## Effective electron mass, minimum direct gap and effective hole mass across crystals that contain sulfur

Table entries give the effective electron mass, minimum direct gap and effective hole mass for 6 crystals that contain sulfur. These values come from optB86b-vdW calculations carried out in VASP. Before these calculations, all structures were relaxed with r2SCAN+D3(BJ). The column of mean atomic masses is derived from the formula, not from the calculations.

```json
[
  {"crystal": "WMo3Te2S6", "structure": "Imm2", "electron mass (mₑ)": 0.53, "mean atomic mass (u)": 77, "minimum direct gap (eV)": 0.68, "hole mass (mₑ)": 2.86},
  {"crystal": "Sn4TeSe4S3", "structure": "P3m1", "electron mass (mₑ)": 0.36, "mean atomic mass (u)": 85, "minimum direct gap (eV)": 0.71, "hole mass (mₑ)": 0.63},
  {"crystal": "InSbS", "structure": "C2/m", "electron mass (mₑ)": 0.17, "mean atomic mass (u)": 90, "minimum direct gap (eV)": 1.21, "hole mass (mₑ)": 0.56},
  {"crystal": "ZrS2", "structure": "P6_3mc", "electron mass (mₑ)": 0.69, "mean atomic mass (u)": 52, "minimum direct gap (eV)": 1.50, "hole mass (mₑ)": 0.86},
  {"crystal": "SnS2", "structure": "P6_3mc", "electron mass (mₑ)": 0.39, "mean atomic mass (u)": 61, "minimum direct gap (eV)": 1.51, "hole mass (mₑ)": 1.42},
  {"crystal": "HfS2", "structure": "P6_3mc", "electron mass (mₑ)": 0.61, "mean atomic mass (u)": 81, "minimum direct gap (eV)": 1.88, "hole mass (mₑ)": 0.79}
]
```

The effective hole mass ranges from 0.56 mₑ for InSbS to 2.86 mₑ for WMo3Te2S6. Crystals with a higher mean atomic mass tend to have a smaller effective hole mass. WMo3Te2S6 and ZrS2 run against this tendency. WMo3Te2S6 has the higher mean atomic mass (77 u against 52 u), yet its effective hole mass is larger (2.86 mₑ against 0.86 mₑ).